# Calculated outward shift of the neighbours and defect formation energy for nitrogen vacancies

For 9 nitrogen vacancies, we calculated the outward shift of the neighbours and defect formation energy with MACE-MPA-0, using MACE, and collect the results here.

```
crystal     crystal structure                                              defect  mean outward shift of neighbours (Å)  defect formation energy (eV)
LiSiNO                 Pca2_1                         N vacancy, cell of 31 atoms                                 -0.15                         4.889
AlGa2In3N6               P3m1           N vacancy (site 2 of 6), cell of 35 atoms                                 -0.15                         0.537
Ga6AsN5                  P3m1           N vacancy (site 4 of 5), cell of 35 atoms                                 -0.10                         3.446
WMo3N4                  P-3m1  N vacancy (next to 3 Mo and 3 W), cell of 31 atoms                                 -0.05                         1.411
AlGa2N3                  P3m1           N vacancy (site 2 of 6), cell of 47 atoms                                 -0.04                         5.522
ZrHf3CN3                 Pmm2           N vacancy (site 2 of 3), cell of 31 atoms                                  0.03                         3.682
Si3Ge2SnN8                 C2           N vacancy (site 1 of 4), cell of 27 atoms                                  0.05                         3.002
AlBN2                  Pmc2_1  N vacancy (next to 2 Al and 2 B), cell of 63 atoms                                  0.06                         4.478
Hf4C3N                  Pm-3m                         N vacancy, cell of 31 atoms                                  0.07                         4.335
```

In this set, the defect formation energy is highest for the N vacancy in AlGa2N3 (5.522 eV) and lowest for the N vacancy in AlGa2In3N6 (0.537 eV). Comparing defect formation energy with outward shift of the neighbours across the table reveals no clear pattern.

Each defect is neutral, with its energy given for atoms exchanged with the pure elements.